The table below lists the electron affinity and ionisation energy of 12 films with (11-20) faces that contain arsenic, calculated with PBE in SIESTA. All calculations use structures relaxed beforehand with PBEsol.

| crystal | crystal structure | film | electron affinity (eV) | ionisation energy (eV) |
|---|---|---|---|---|
| Hg2AsI(11-20) | R3m | 6.7 Å | 3.27 | 5.20 |
| In3Sb2As(11-20) | P3m1 | 4.5 Å | 3.43 | 4.77 |
| Ga3As2P(11-20) | P3m1 | 3.9 Å | 3.47 | 5.19 |
| GaInSbAs(11-20) | P3m1 | 4.3 Å | 3.47 | 5.06 |
| Al3SbAs2(11-20) | P3m1 | 4.1 Å | 3.52 | 5.31 |
| Ga4InAs2P3(11-20) | R3m | 4.0 Å | 3.54 | 5.32 |
| In2SbAs(11-20) | R3m | 8.9 Å | 3.74 | 4.62 |
| AlAs(11-20) | wurtzite | 10.0 Å | 3.75 | 5.35 |
| Ga3Sb2As(11-20) | P3m1 | 6.3 Å | 4.52 | 4.60 |
| Ga2SbAs(11-20) | R3m | 6.2 Å | 4.58 | 4.64 |
| Ga3SbAsP(11-20) | P3m1 | 6.1 Å | 4.65 | 4.88 |
| AlGa3AsP3(11-20) | R3m | 5.8 Å | 4.93 | 5.28 |

Among these crystals, the largest electron affinity belongs to AlGa3AsP3(11-20), at 4.93 eV, and the smallest to Hg2AsI(11-20), at 3.27 eV. Sorting the entries by electron affinity gives no recognizable pattern in the ionisation energy. Taking only the 7 crystals that contain gallium, the mean electron affinity comes to 4.17 eV. The remaining crystals give 3.54 eV.